Calculated maximum shift of a host atom, maximum atomic spin moment and density of states near the Fermi level of point defects in crystals that contain platinum

Calculated values of maximum shift of a host atom, maximum atomic spin moment and density of states near the Fermi level are given below for 9 point defects in crystals that contain platinum. All were obtained with PBEsol using the unnamed plane-wave code.

| crystal | crystal structure | defect | max. shift of a host atom (Å) | max. spin moment of an atom (μB) | DOS within 0.4 eV of the Fermi level (states/eV per atom) |
|---|---|---|---|---|---|
| MnPt5P | P4/mmm | N interstitial, cell of 29 atoms | 0.15 | 3.9 | 0.43 |
| MnPt7 | Fm-3m | Pt vacancy (site 1 of 3), cell of 31 atoms | 0.06 | 3.9 | 1.07 |
| Sc2MnPt9 | P4/mmm | H interstitial, cell of 25 atoms | 0.04 | 3.8 | 0.64 |
| MnPt8 | I4/mmm | C interstitial, cell of 28 atoms | 0.09 | 3.6 | 1.05 |
| Fe6PdPt | P4/mmm | Fe vacancy (site 2 of 2), cell of 31 atoms | 0.10 | 2.7 | 1.12 |
| Fe12PdPt3 | I4/mmm | Pt vacancy (site 2 of 2), cell of 31 atoms | 0.08 | 2.7 | 1.19 |
| CoCuPt2 | Pmmm | Pt vacancy, cell of 31 atoms | 0.09 | 2.0 | 1.00 |
| CoNiPt2 | Cmmm | Pt vacancy (site 1 of 2), cell of 31 atoms | 0.07 | 2.0 | 1.34 |
| NbCo4Pt | F-43m | Pt vacancy, cell of 23 atoms | 0.01 | 1.2 | 1.37 |

- The 3 crystals that contain cobalt have a mean maximum atomic spin moment of 1.7 μB, the others one of 3.4 μB.
- Where the maximum atomic spin moment is larger, the density of states near the Fermi level is, as a rule, lower.
- Against this trend, the density of states near the Fermi level of the Pt vacancy in MnPt7 (1.07 states/eV per atom) is higher than that of the Pt vacancy in CoCuPt2 (1.00 states/eV per atom), even though the maximum atomic spin moment of the Pt vacancy in MnPt7 (3.9 μB) is larger than that of the Pt vacancy in CoCuPt2 (2.0 μB).